## Computed maximum zone-centre phonon frequency without LO shift and formation energy for crystals that contain bromine

The maximum zone-centre phonon frequency without LO shift and formation energy shown here for 13 crystals that contain bromine come from SevenNet-l3i5 calculations run in SevenNet 0.13.0. The mean atomic mass column comes straight from the chemical formula, not from the calculations.

```
crystal,structure,mean atomic mass (u),"max. phonon at Γ, no LO shift (cm⁻¹)",formation energy (eV/atom)
NaBrF6,R-3,27.11,552.4,-1.4876
KBrF6,R-3,29.12,564.5,-1.5913
Li2BrCl,P3m1,32.31,369.4,-1.7408
RbBrF6,R-3,34.92,555.5,-1.5968
CsBrF6,R-3,40.85,534.9,-1.6076
VCu2BrN2,P-6m2,47.66,512.1,0.0169
Cu2BrN,P-4m2,55.25,526.3,0.3260
BeBr2,P3_121,56.27,558.1,-1.0716
Cu4BrN,P-43m,58.02,450.2,0.4506
Cu2BrCl,P3m1,60.61,214.8,-0.3651
Rb6Br5Cl,C2/m,78.98,101.2,-1.8109
BaSrBrN,R3m,79.72,325.1,-1.2949
Cs3HoBr6,Fm-3m,104.31,166.5,-1.9395
```

At 564.5 cm⁻¹, the maximum zone-centre phonon frequency without LO shift of KBrF6 is the highest maximum zone-centre phonon frequency without LO shift here. The lowest maximum zone-centre phonon frequency without LO shift is that of Rb6Br5Cl, at 101.2 cm⁻¹. There is a general tendency here: the mean atomic mass is mostly lower where the maximum zone-centre phonon frequency without LO shift is higher. Not every pair fits. The maximum zone-centre phonon frequency without LO shift of BeBr2 is higher than that of Li2BrCl (558.1 cm⁻¹ against 369.4 cm⁻¹), and still the mean atomic mass of BeBr2 is higher (56.27 u against 32.31 u). Going down a group, as in NaBrF6 552.4 cm⁻¹, KBrF6 564.5 cm⁻¹, RbBrF6 555.5 cm⁻¹, CsBrF6 534.9 cm⁻¹, the maximum zone-centre phonon frequency without LO shift doesn't change in one direction throughout.